### Computed change in volume per atom, density of states near the Fermi level and distance to the site's neighbours across point defects in crystals that contain tantalum

For 13 point defects in crystals that contain tantalum, change in volume per atom, density of states near the Fermi level and distance to the site's neighbours were computed with VASP 6.6.1 at the PBEsol level and are collected below.

```
crystal,crystal structure,defect,change in volume (%),DOS within 0.4 eV of the Fermi level (states/eV per atom),mean distance to neighbours (Å)
TiTaCoRu,P4mm,25% Ni,0.107,0.878,2.8040
TaW,Cmmm,6.25% Fe,-0.941,0.680,2.7421
Ti3TaSi4,Pmmm,8.33% Zr,1.266,0.586,2.8243
Ta5Si3,I4/mcm,16.7% Sb,3.897,0.438,2.7145
Ti2Ta2NbC5,R3m,20% P,9.007,0.429,2.5943
TaVC2,R-3m,25% W,1.916,0.406,2.1518
Hf3Ti4TaSi8,Pm,6.25% Al,0.756,0.395,2.6414
Ta3Nb2C5,R-3m,20% B,1.700,0.326,2.2631
TaNb4N5,Amm2,20% F,19.435,0.312,2.5724
TiTaNbC3,P-3m1,16.7% Sc,0.275,0.295,2.2365
ZrTaB4,P6/mmm,"W-doped, cell of 24 atoms",-1.912,0.280,2.4748
Ta2NbN3,P-62m,"Bi-doped, cell of 36 atoms",3.095,0.141,2.3508
TaN,WC type,5.56% Nb,-0.008,0.065,2.2262
```

The data show a tendency for distance to the site's neighbours to be larger where density of states near the Fermi level is higher. For TaVC2 with 25% W and W-doped ZrTaB4, the trend is reversed: 0.406 states/eV per atom against 0.280 states/eV per atom in density of states near the Fermi level, but 2.1518 Å against 2.4748 Å in distance to the site's neighbours, so the distance to the site's neighbours of TaVC2 with 25% W is smaller.